Densities of states near the Fermi level of crystals of two elements

Here we list densities of states near the Fermi level for 15 crystals of two elements. The calculations used PBEsol and were run in SIESTA 5.4.2. The crystal structures were relaxed with r2SCAN before these calculations. The mean atomic mass is given by the formula of each crystal. It is not a result of the calculations.

```json
[
  {"crystal": "CaSi2", "structure": "R-3m", "DOS within 0.2 eV of the Fermi level (states/eV per atom)": 0.17, "mean atomic mass (u)": 32},
  {"crystal": "Ag5Hg4", "structure": "I4/mmm", "DOS within 0.2 eV of the Fermi level (states/eV per atom)": 0.27, "mean atomic mass (u)": 149},
  {"crystal": "TiSi", "structure": "Pnma", "DOS within 0.2 eV of the Fermi level (states/eV per atom)": 0.31, "mean atomic mass (u)": 38},
  {"crystal": "NiSi", "structure": "P2_13", "DOS within 0.2 eV of the Fermi level (states/eV per atom)": 0.34, "mean atomic mass (u)": 43},
  {"crystal": "MoP", "structure": "NiAs type", "DOS within 0.2 eV of the Fermi level (states/eV per atom)": 0.44, "mean atomic mass (u)": 63},
  {"crystal": "TaPt3", "structure": "Pmmn", "DOS within 0.2 eV of the Fermi level (states/eV per atom)": 0.55, "mean atomic mass (u)": 192},
  {"crystal": "Ni3Se4", "structure": "C2/m", "DOS within 0.2 eV of the Fermi level (states/eV per atom)": 0.58, "mean atomic mass (u)": 70},
  {"crystal": "Ta3Ru", "structure": "Cmcm", "DOS within 0.2 eV of the Fermi level (states/eV per atom)": 0.62, "mean atomic mass (u)": 161},
  {"crystal": "BaZn", "structure": "CsCl type", "DOS within 0.2 eV of the Fermi level (states/eV per atom)": 0.65, "mean atomic mass (u)": 101},
  {"crystal": "ZrCr2", "structure": "cubic Laves", "DOS within 0.2 eV of the Fermi level (states/eV per atom)": 0.66, "mean atomic mass (u)": 65},
  {"crystal": "NbS", "structure": "NiAs type", "DOS within 0.2 eV of the Fermi level (states/eV per atom)": 0.67, "mean atomic mass (u)": 62},
  {"crystal": "CrN", "structure": "WC type", "DOS within 0.2 eV of the Fermi level (states/eV per atom)": 0.68, "mean atomic mass (u)": 33},
  {"crystal": "Ni3Sn", "structure": "Cu3Au type", "DOS within 0.2 eV of the Fermi level (states/eV per atom)": 0.71, "mean atomic mass (u)": 74},
  {"crystal": "NbN", "structure": "zinc blende", "DOS within 0.2 eV of the Fermi level (states/eV per atom)": 0.72, "mean atomic mass (u)": 53},
  {"crystal": "CoCu7", "structure": "P-6m2", "DOS within 0.2 eV of the Fermi level (states/eV per atom)": 0.75, "mean atomic mass (u)": 63}
]
```

CoCu7 has the highest density of states near the Fermi level in the table, 0.75 states/eV per atom. CaSi2 has the lowest density of states near the Fermi level, 0.17 states/eV per atom. The density of states near the Fermi level does not follow the mean atomic mass in any clear way in these data. For the 3 crystals that contain silicon, the density of states near the Fermi level averages 0.27 states/eV per atom. For the remaining crystals it averages 0.61 states/eV per atom.